We calculated the c-axis Drude plasma energy, lattice parameter a, c-axis product of resistivity and mean free path and density of states near the Fermi level of 16 crystals of space group R3m that contain nitrogen at the PBEsol level with the unnamed plane-wave code. The values are listed in the table below.

| crystal | c-axis Drude plasma energy (eV) | a (Å) | c-axis product of resistivity and mean free path (×10⁻¹⁶ Ω m²) | DOS within 0.2 eV of the Fermi level (states/eV per atom) |
|---|---|---|---|---|
| HfTaCN | 5.637 | 3.1632 | 13.0 | 0.3 |
| ZrTiN2 | 4.073 | 3.3536 | 13.5 | 0.4 |
| TiTaCN | 5.415 | 3.0641 | 12.5 | 0.3 |
| Hf2CN | 4.411 | 3.4900 | 14.8 | 0.3 |
| RuWN | 2.898 | 2.8634 | 21.2 | 0.5 |
| Zr3CN | 2.417 | 3.2862 | 20.7 | 0.7 |
| HfTiCN | 6.286 | 3.1258 | 9.1 | 0.3 |
| TiAlCN | 1.885 | 2.9882 | 49.8 | 0.1 |
| ZrTiCN | 6.278 | 3.1443 | 9.1 | 0.3 |
| TiNbN2 | 4.732 | 3.2533 | 11.3 | 0.5 |
| HfTiN2 | 4.458 | 3.3359 | 12.5 | 0.4 |
| ZrNbCN | 5.223 | 3.1854 | 12.9 | 0.3 |
| ZrHfCN | 6.549 | 3.2419 | 10.5 | 0.2 |
| Nb3CN | 5.277 | 3.0972 | 9.5 | 0.5 |
| ZrHfN2 | 5.172 | 3.4610 | 12.5 | 0.3 |
| TaMoCN | 2.644 | 3.1019 | 34.6 | 0.4 |

On the whole, the c-axis product of resistivity and mean free path tends to be smaller where the c-axis Drude plasma energy is higher. HfTaCN and TiNbN2 provide a counterexample. The c-axis Drude plasma energy of HfTaCN is higher (5.637 eV against 4.732 eV), but the c-axis product of resistivity and mean free path of HfTaCN is larger (13.0 ×10⁻¹⁶ Ω m² against 11.3 ×10⁻¹⁶ Ω m²).